## Calculated bulk modulus, volume per atom and shear modulus for crystals that contain vanadium

The table below lists 17 crystals that contain vanadium with their bulk modulus, volume per atom and shear modulus. All of these values come from PET-OMAD-S calculations run in UPET.

```
crystal      structure  bulk modulus (GPa)  volume per atom (Å³)  shear modulus (GPa)
ZrVSi2          Pmc2_1              151.97                  15.2                92.45
NbV3SiC3          Immm              229.81                  10.8               102.83
Li2HfV            Pmmm               57.57                  16.7                21.06
V3Rh12Sb         Im-3m              248.01                  13.6               142.23
VW2MoSi8           P-1              201.75                  13.1               159.32
TiV4Mo           F-43m              177.06                  14.0                40.37
Ti2NbVSi8         Amm2              144.29                  13.8                90.13
TaNbVN3           Amm2              306.75                   9.9               205.07
V2CuBiO7            C2               59.46                  13.3                25.73
Zr2V2ReW          C2/m              178.40                  16.8                45.38
V12CdHgGe2        Fm-3              169.29                  13.8                54.62
VPt2              Immm              261.40                  14.2               116.28
VMo               Cmmm              216.68                  14.1                61.57
TiVWSi6             P2              174.63                  13.2               128.43
ZrTaV4      I2_12_12_1              149.00                  15.3                22.97
Hf2Ta3V3C8          Pm              265.68                  10.5               166.72
V3Sn             Pm-3n              163.83                  14.7                41.97
```

The bulk modulus is highest for TaNbVN3 (306.75 GPa) and lowest for Li2HfV (57.57 GPa). The shear modulus and the bulk modulus mostly go up together here. Where the shear modulus is higher, the bulk modulus is usually higher too. Ti2NbVSi8 and TiV4Mo go against the trend. Ti2NbVSi8 has the higher shear modulus of the two (90.13 GPa versus 40.37 GPa), but its bulk modulus of 144.29 GPa is lower than the 177.06 GPa we get for TiV4Mo. The 3 crystals that contain tantalum have a mean bulk modulus of 240.48 GPa. For the rest, the mean is 173.87 GPa.